Computed band gap on the k-point mesh and net spin moment per atom for crystals that contain iron

Listed below are 13 crystals that contain iron together with their band gap on the k-point mesh and net spin moment per atom, as calculated with PBE+U using VASP. Zero stands for any gap under 0.1 eV.

\begin{tabular}{lrrr}
\hline
crystal & structure & gap on the k-point mesh (eV) & net moment per atom (μB) \\
\hline
Na3Tl3FeO4 & P6\_3mc & 0.00 & 0.000 \\
Fe2GeO5 & Cmc2\_1 & 2.17 & 0.000 \\
Cs2Fe2O3 & I2\_13 & 2.11 & 0.000 \\
Fe2Cu2O3 & I4\_1/amd & 1.21 & 0.000 \\
CaFeCoO4 & Pmmn & 2.04 & 0.000 \\
Na5TlFeO4 & Cc & 1.39 & 0.000 \\
EuFe6Si2Ge4 & Cmcm & 0.00 & 0.158 \\
Al2FeO4F & P1 & 2.26 & 0.208 \\
Na4InFe3O8 & C2/m & 2.25 & 0.313 \\
Rb5VFe2O6 & I-42d & 1.11 & 0.429 \\
NaLiFeF4 & Imma & 3.30 & 0.571 \\
Gd2Fe15Cu2 & R-3m & 0.00 & 0.823 \\
Eu2Fe12Co5 & R-3m & 0.00 & 1.268 \\
\hline
\end{tabular}

A mean net spin moment per atom of 0.106 μB is found for the 9 crystals that contain oxygen, compared with 0.705 μB for the rest. No clear trend connects the net spin moment per atom with the band gap on the k-point mesh among these crystals.